**Crystals of two elements: calculated Fermi velocity and density of states near the Fermi level**

We calculate the Fermi velocity and density of states near the Fermi level of 8 crystals of two elements with PBE in SIESTA, and the table below gives the results. The crystal structures come from an earlier relaxation with r2SCAN. The column of mean atomic masses needs no calculation, since the formula fixes it.

```json
[
  {"crystal": "SiC", "structure": "WC type", "mean Fermi velocity (×10⁵ m/s)": 11.0, "DOS within 0.2 eV of the Fermi level (states/eV per atom)": 0.277, "mean atomic mass (u)": 20.05},
  {"crystal": "YGa2", "structure": "P6/mmm", "mean Fermi velocity (×10⁵ m/s)": 6.5, "DOS within 0.2 eV of the Fermi level (states/eV per atom)": 0.394, "mean atomic mass (u)": 76.12},
  {"crystal": "AlNi", "structure": "CsCl type", "mean Fermi velocity (×10⁵ m/s)": 7.3, "DOS within 0.2 eV of the Fermi level (states/eV per atom)": 0.413, "mean atomic mass (u)": 42.84},
  {"crystal": "SrGa2", "structure": "P6/mmm", "mean Fermi velocity (×10⁵ m/s)": 5.5, "DOS within 0.2 eV of the Fermi level (states/eV per atom)": 0.426, "mean atomic mass (u)": 75.69},
  {"crystal": "LaGa2", "structure": "P6/mmm", "mean Fermi velocity (×10⁵ m/s)": 4.7, "DOS within 0.2 eV of the Fermi level (states/eV per atom)": 0.542, "mean atomic mass (u)": 92.79},
  {"crystal": "AlMo", "structure": "Cmmm", "mean Fermi velocity (×10⁵ m/s)": 6.1, "DOS within 0.2 eV of the Fermi level (states/eV per atom)": 0.566, "mean atomic mass (u)": 61.47},
  {"crystal": "HfPd", "structure": "Cmcm", "mean Fermi velocity (×10⁵ m/s)": 3.0, "DOS within 0.2 eV of the Fermi level (states/eV per atom)": 0.667, "mean atomic mass (u)": 142.46},
  {"crystal": "MgHf", "structure": "Cmcm", "mean Fermi velocity (×10⁵ m/s)": 2.7, "DOS within 0.2 eV of the Fermi level (states/eV per atom)": 1.124, "mean atomic mass (u)": 101.40}
]
```

SiC has the highest Fermi velocity in the table, 11.0 ×10⁵ m/s, and MgHf has the lowest Fermi velocity, 2.7 ×10⁵ m/s. Sorting the rows by Fermi velocity shows that the mean atomic mass mostly drops along the way, so a higher Fermi velocity tends to mean a lower mean atomic mass. The tendency does not hold for YGa2 and SrGa2. Although YGa2 has the higher Fermi velocity of the two, 6.5 ×10⁵ m/s against 5.5 ×10⁵ m/s, its mean atomic mass of 76.12 u is higher than the 75.69 u of SrGa2.